Take 13 crystals of space group P-43m. Their elastic constant C12, elastic constant C11, mean nearest-neighbour distance and maximum zone-centre phonon frequency without LO shift were worked out with PET-OMAD-S in UPET, and that is what the table shows.

| crystal | C12 (GPa) | C11 (GPa) | mean nearest-neighbour distance (Å) | max. phonon at Γ, no LO shift (cm⁻¹) |
|---|---|---|---|---|
| Rb4TiSe4 | 7.53 | 30.48 | 2.84 | 326.39 |
| BaLi3GaTe4 | 20.45 | 41.32 | 2.80 | 346.43 |
| GaIn3Sb4 | 32.98 | 60.98 | 2.73 | 190.82 |
| Mg3ZnSe4 | 43.23 | 61.64 | 2.50 | 297.25 |
| In4Sb3P | 38.53 | 64.44 | 2.68 | 277.43 |
| NbAu3Se4 | 19.63 | 68.95 | 2.52 | 267.19 |
| Ga3InSb4 | 36.68 | 69.70 | 2.68 | 206.61 |
| GaIn3As4 | 43.92 | 79.20 | 2.54 | 224.91 |
| In4SbP3 | 44.37 | 81.08 | 2.60 | 297.48 |
| Al4SbAs3 | 46.88 | 92.69 | 2.50 | 375.38 |
| GaIn3P4 | 52.90 | 95.56 | 2.44 | 326.24 |
| Cu3PSe4 | 61.56 | 95.92 | 2.33 | 330.99 |
| SiGe7 | 47.49 | 106.44 | 2.43 | 370.46 |

Looking across the table, a larger mean nearest-neighbour distance tends to come with a lower elastic constant C11. Compare In4SbP3 with Mg3ZnSe4. The mean nearest-neighbour distance is larger for In4SbP3 (2.60 Å against 2.50 Å), but the elastic constant C11 of In4SbP3 is higher (81.08 GPa against 61.64 GPa).